Calculated values of density and volume per atom are tabulated for 6 crystals that contain sulfur. The method is PBE+D3(BJ) and the program GPAW.

\begin{tabular}{lrrr}
\hline
crystal & structure & density (g/cm³) & volume per atom (Å³) \\
\hline
ZrTiS6 & Pm & 3.62 & 18.991 \\
Al4Te2SeS & P31m & 3.72 & 26.485 \\
NbW2S6 & Cm & 6.86 & 17.553 \\
Bi4Te3S3 & C2/m & 7.24 & 30.150 \\
NbW3Se6S2 & Pm & 8.43 & 19.416 \\
Re3WSe5S3 & Pm & 9.14 & 18.677 \\
\hline
\end{tabular}

Of all the entries, Re3WSe5S3 has the highest density, at 9.14 g/cm³. The lowest is that of ZrTiS6, at 3.62 g/cm³. The volume per atom and the density appear unrelated for these crystals. The density follows from the mean atomic mass over the volume per atom. Taking the mass in u and the volume in Å³, the result times 1.6605 is the density in g/cm³.